For 11 crystals of two elements, the table gives the band gaps as calculated with HSE03. The calculations were run in the unnamed plane-wave code. The calculations start from structures that were relaxed earlier with PBE. Unlike the other columns, the mean atomic mass needs no calculation, since it is fixed by the formula alone.

```
crystal,structure,band gap (eV),mean atomic mass (u)
CdTe,wurtzite,1.3,120.0
SiO2,P3_121,7.3,20.0
SnO2,P3_121,3.2,50.2
Si3Ge5,Amm2,0.6,55.9
PdSe2,Pa-3,0.0,88.1
CO2,P4_12_12,8.6,14.7
HfO2,Pca2_1,5.8,70.2
SnC,P6_3mc,1.3,65.4
WSe3,P6/mmm,0.0,105.2
Ge3N4,P6_3/m,3.1,39.1
HfO2,P4_2/nmc,6.1,70.2
```

As a general tendency, the band gap and the mean atomic mass move in opposite directions: crystals whose band gap is larger usually have a lower mean atomic mass. This does not hold for HfO2 (P4_2/nmc) and Ge3N4. Although HfO2 (P4_2/nmc) has the larger band gap of the two (6.1 eV against 3.1 eV), its mean atomic mass is higher, at 70.2 u against 39.1 u. The 5 crystals that contain oxygen have a mean band gap of 6.2 eV, against 1.1 eV for the rest.